# Distance to the site's neighbours, density of states near the Fermi level, change in volume per atom and substitution energy of antimony-doped crystals that contain nitrogen

This table holds 13 antimony-doped crystals that contain nitrogen. The distance to the site's neighbours, density of states near the Fermi level, change in volume per atom and substitution energy shown for each were calculated with PBEsol in the unnamed plane-wave code.

```
crystal,crystal structure,defect,mean distance to neighbours (Å),DOS within 0.4 eV of the Fermi level (states/eV per atom),change in volume (%),substitution energy (eV)
WMoN2,Pmc2_1,"Sb-doped, cell of 32 atoms",2.3422,0.39,2.8,5.175
TiMo3N4,P-6m2,"Sb-doped, cell of 32 atoms",2.3709,0.42,2.7,4.875
Zr2TaNb5N5,Pmm2,"Sb-doped, cell of 26 atoms",2.4152,0.52,2.4,4.331
TaWN2,Pmm2,"Sb-doped, cell of 32 atoms",2.3830,0.33,2.3,5.257
NbMoN2,P-6m2,"Sb-doped, cell of 36 atoms",2.3301,0.36,2.3,3.920
Ta2NbN3,P-62c,"Sb-doped, cell of 36 atoms",2.3156,0.15,2.3,6.642
ZrTaNb2N4,P3m1,"Sb-doped, cell of 32 atoms",2.3576,0.29,2.2,6.153
Hf2Ti2NbN5,R3m,"Sb-doped, cell of 40 atoms",2.2639,0.38,1.9,6.138
WN,wurtzite,"Sb-doped, cell of 36 atoms",2.4465,0.53,1.8,1.835
Nb2WCN2,Amm2,"Sb-doped, cell of 30 atoms",2.3867,0.15,1.6,5.304
In8As5N3,I-4m2,"Sb-doped, cell of 32 atoms",2.7067,0.25,1.5,0.818
Hf2Ta3NbN6,P-6m2,"Sb-doped, cell of 48 atoms",2.3373,0.30,1.5,6.665
HfN,rock salt,"Sb-doped, cell of 54 atoms",2.3122,0.28,1.0,7.234
```

Crystals with a higher substitution energy mostly have a smaller distance to the site's neighbours. Not every pair fits. The distance to the site's neighbours of Sb-doped Nb2WCN2 is larger than that of Sb-doped NbMoN2 (2.3867 Å against 2.3301 Å), although the substitution energy of Sb-doped Nb2WCN2 is higher (5.304 eV against 3.920 eV). Of all entries, Sb-doped HfN has the highest substitution energy, at 7.234 eV, and Sb-doped In8As5N3 the lowest, at 0.818 eV.

Each defect is neutral, and its energy counts atoms as exchanged with the pure elements.